# Longitudinal speed of sound, Young's modulus and formation energy across crystals that contain bismuth

Listed here are 7 crystals that contain bismuth, each with its longitudinal speed of sound, Young's modulus and formation energy as calculated in MACE at the MACE-MPA-0 level.

\begin{tabular}{lrrr}
\hline
crystal & longitudinal speed of sound (km/s) & Young's modulus (GPa) & formation energy (eV/atom) \\
\hline
ZnSiBi2 (P4/mmm) & 2.598 & 18.8 & 0.3670 \\
Ni4Bi3Sb (P-3m1) & 3.808 & 117.3 & -0.0915 \\
Li2TaBiN4 (C2/m) & 4.722 & 140.2 & -0.2708 \\
NaRu2BiO6 (R3) & 4.947 & 113.0 & -1.2419 \\
YBiTeO2 (I4mm) & 3.970 & 81.8 & -2.0340 \\
Sc2TiBiO6 (R3) & 5.923 & 132.2 & -2.9057 \\
YSc2BiO6 (P-6m2) & 6.107 & 147.3 & -3.0741 \\
\hline
\end{tabular}

The longitudinal speed of sound ranges from 2.598 km/s for ZnSiBi2 up to 6.107 km/s for YSc2BiO6. Sorting the table by formation energy shows the longitudinal speed of sound mostly falling, so crystals with a higher formation energy usually have a lower longitudinal speed of sound. The tendency does not hold for Li2TaBiN4 and YBiTeO2. Although the formation energy of Li2TaBiN4 is higher (-0.2708 eV/atom against -2.0340 eV/atom), its longitudinal speed of sound is higher than that of YBiTeO2 (4.722 km/s against 3.970 km/s). The 4 crystals that contain oxygen have a mean longitudinal speed of sound of 5.237 km/s, while the others average 3.709 km/s.